PET-OMat-S calculations in UPET 0.3.1 gave the elastic constant C33, longitudinal speed of sound and mean nearest-neighbour distance listed here for 7 crystals that contain iron.

```
crystal             C33 (GPa)  longitudinal speed of sound (km/s)  mean nearest-neighbour distance (Å)
CrFe4SiB2 (I4/mcm)     292.57                                 7.2                               2.1166
AlFeCo2 (P4/mmm)       266.23                                 6.6                               2.4665
BaTiFe2O6 (R3)         222.04                                 6.3                               2.0429
SrLaFe2O5 (P4/mmm)     154.49                                 5.7                               2.1459
FeMo2 (P-3m1)          345.63                                 5.5                               2.6175
CaFeSbF (P4/nmm)       117.54                                 4.9                               2.4733
Fe2Te3 (P-31c)          92.95                                 4.0                               2.5493
```

On the whole, a larger mean nearest-neighbour distance went with a lower longitudinal speed of sound in this table. The comparison of CrFe4SiB2 with BaTiFe2O6 ran the other way. With 2.1166 Å against 2.0429 Å, CrFe4SiB2 had the larger mean nearest-neighbour distance, yet its longitudinal speed of sound of 7.2 km/s was higher than the 6.3 km/s of BaTiFe2O6. Of the crystals listed, FeMo2 had the largest mean nearest-neighbour distance, 2.6175 Å, and BaTiFe2O6 the smallest mean nearest-neighbour distance, 2.0429 Å. A similar mean nearest-neighbour distance (2.4665 Å for AlFeCo2, 2.4733 Å for CaFeSbF) did not mean a similar longitudinal speed of sound, which came out as 6.6 km/s and 4.9 km/s.